Calculations with the unnamed code at the HSE06 level furnish the density of states near the Fermi level, substitution energy and change in volume per atom of the 6 point defects in crystals that contain aluminium collected in the following table.

| crystal | crystal structure | defect | DOS within 0.4 eV of the Fermi level (states/eV per atom) | substitution energy (eV) | change in volume (%) |
|---|---|---|---|---|---|
| AlB2 | P6/mmm | Sn-doped, cell of 24 atoms | 0.13 | 3.8 | 6.06 |
| Zr2Al4C5 | R-3m | B-doped, cell of 33 atoms | 0.17 | 2.7 | 1.36 |
| TaNb3Al12 | P2/m | Ni-doped, cell of 32 atoms | 0.22 | 0.8 | −0.21 |
| AlNi | CsCl type | Pt-doped, cell of 32 atoms | 0.28 | 0.4 | 0.64 |
| Al | I4/mmm | Pb-doped, cell of 36 atoms | 0.35 | 1.5 | 2.97 |
| AlRu | CsCl type | Pd-doped, cell of 32 atoms | 0.51 | −1.5 | 0.25 |

Taken as a whole, the table shows the density of states near the Fermi level decreasing as the substitution energy increases, albeit not in every case. Compare Pb-doped Al with Ni-doped TaNb3Al12: the substitution energy is higher for Pb-doped Al (1.5 eV, against 0.8 eV), whereas the density of states near the Fermi level is higher (0.35 states/eV per atom, against 0.22 states/eV per atom). The density of states near the Fermi level is highest for Pd-doped AlRu, with 0.51 states/eV per atom, and lowest for Sn-doped AlB2, with 0.13 states/eV per atom. The defect energies apply to neutral defects, atoms being exchanged with the pure elements.